Calculated values of mean nearest-neighbour distance and work function are reported here for 10 films with (0001) faces that contain indium. All calculations used PBEsol as implemented in VASP.

| crystal | crystal structure | film | mean nearest-neighbour distance (Å) | work function (eV) |
|---|---|---|---|---|
| In2Ni2Au(0001) | – | 10 Å, Au at the surface | 2.534 | 4.7 |
| InCu6Sn(0001) | – | 8 Å, In at the surface | 2.592 | 4.6 |
| InAu3O2(0001) | R-3m | 13.5 Å | 2.080 | 4.6 |
| AlIn2Ni2(0001) | – | 10 Å, Al at the surface | 2.512 | 4.4 |
| GaInAu2Ge(0001) | – | 13 Å, Ge at the surface | 2.617 | 4.3 |
| Ti3In(0001) | P6_3/mmc | 4.7 Å | 2.695 | 4.3 |
| In3Ag2(0001) | P-3m1 | 11.7 Å | 2.865 | 4.2 |
| In2Ni2Ag(0001) | – | 11 Å, Ag at the surface | 2.518 | 4.1 |
| Mg9In6Sn5(0001) | – | 13 Å, In at the surface | 3.070 | 4.0 |
| La2Al3In3(0001) | – | 9 Å, In at the surface | 2.951 | 3.7 |

Of all entries, In2Ni2Au(0001) shows the largest work function (4.7 eV) and La2Al3In3(0001) the smallest (3.7 eV). The data show a tendency for mean nearest-neighbour distance to decrease as work function increases: entries with a larger work function mostly have a smaller mean nearest-neighbour distance.

Compared with In2Ni2Ag(0001), GaInAu2Ge(0001) has a larger work function (4.3 eV against 4.1 eV) but a larger mean nearest-neighbour distance (2.617 Å against 2.518 Å), contrary to the tendency. Averaged over the 3 entries that contain gold, the work function is 4.5 eV, compared with 4.2 eV for the rest.